**Calculated band gaps for crystals of two elements**

The table below lists band gaps for 10 crystals of two elements, calculated with HSE12 in VASP 6.6.1. The crystal structures had been relaxed beforehand with a different method, PBEsol. Unlike the other columns, the mean atomic mass was not calculated but derived from the formula.

| crystal | mean atomic mass (u) | band gap (eV) |
|---|---|---|
| K2S3 (Cmc2_1) | 35 | 2.78 |
| PdSe2 (Pa-3) | 88 | 0.00 |
| SiGe (I2_12_12_1) | 50 | 1.17 |
| NiF3 (R-3) | 29 | 1.11 |
| SiC (I2_12_12_1) | 20 | 0.17 |
| NiBr3 (R-3c) | 75 | 0.00 |
| SiSn (I2_12_12_1) | 73 | 0.91 |
| NiCl3 (R-3c) | 41 | 0.00 |
| NiH3 (R-3c) | 15 | 0.00 |
| InS (Pnnm) | 73 | 1.87 |

Within this set, the mean atomic mass gives no clear indication of the band gap. A mean band gap of 0.28 eV is found for the 4 crystals that contain nickel, and one of 1.15 eV for the others.